## Computed maximum atomic spin moment and density of states near the Fermi level for a set of crystals that contain iron

We compute the maximum atomic spin moment and density of states near the Fermi level of 18 crystals that contain iron with r2SCAN+rVV10, using VASP, and collect the results in the table below. We relax all crystal structures with PBEsol before these calculations. We derive the mean atomic mass from each formula, independently of the calculations.

<table>
<tr><th>crystal</th><th>structure</th><th>max. spin moment of an atom (μB)</th><th>DOS within 0.2 eV of the Fermi level (states/eV per atom)</th><th>mean atomic mass (u)</th></tr>
<tr><td>Sr2TiFeO6</td><td>P4/mmm</td><td>3.379</td><td>0.136</td><td>37.5</td></tr>
<tr><td>Ca2FeMoSi2</td><td>P-4m2</td><td>2.582</td><td>0.473</td><td>48.0</td></tr>
<tr><td>MnFeCo2Ni4</td><td>P-4m2</td><td>3.441</td><td>0.660</td><td>57.9</td></tr>
<tr><td>FeNi3</td><td>Cu3Au type</td><td>3.137</td><td>0.585</td><td>58.0</td></tr>
<tr><td>FeCo2Ni4Pd</td><td>P-4m2</td><td>2.972</td><td>0.761</td><td>64.4</td></tr>
<tr><td>FeCo3Ni3Pd</td><td>P-4m2</td><td>2.881</td><td>0.869</td><td>64.4</td></tr>
<tr><td>FeRuBi2O6</td><td>R3</td><td>3.925</td><td>0.590</td><td>67.1</td></tr>
<tr><td>Fe3Se4</td><td>C2/m</td><td>1.708</td><td>0.521</td><td>69.1</td></tr>
<tr><td>Fe4SbAs</td><td>P4mm</td><td>2.777</td><td>0.711</td><td>70.0</td></tr>
<tr><td>FeCo2Ni4Pt</td><td>P-4m2</td><td>2.988</td><td>0.759</td><td>75.4</td></tr>
<tr><td>Sr2FeMoSe6</td><td>Fm-3m</td><td>3.382</td><td>0.698</td><td>80.1</td></tr>
<tr><td>LuYFe4</td><td>F-43m</td><td>2.323</td><td>0.818</td><td>81.2</td></tr>
<tr><td>MnFe2Co5Pt2</td><td>P4mm</td><td>3.161</td><td>0.579</td><td>85.1</td></tr>
<tr><td>LaLuFe4</td><td>F-43m</td><td>2.431</td><td>0.707</td><td>89.5</td></tr>
<tr><td>Ba2FeMoSe6</td><td>I4/m</td><td>3.157</td><td>0.794</td><td>90.0</td></tr>
<tr><td>Fe3Pt</td><td>Cu3Au type</td><td>2.959</td><td>0.974</td><td>90.7</td></tr>
<tr><td>MnFePdPt</td><td>P4mm</td><td>3.974</td><td>0.551</td><td>103.1</td></tr>
<tr><td>GaIn2FeTe6</td><td>P-6m2</td><td>2.818</td><td>0.441</td><td>112.1</td></tr>
</table>

We find no clear trend linking the maximum atomic spin moment to the density of states near the Fermi level across these crystals.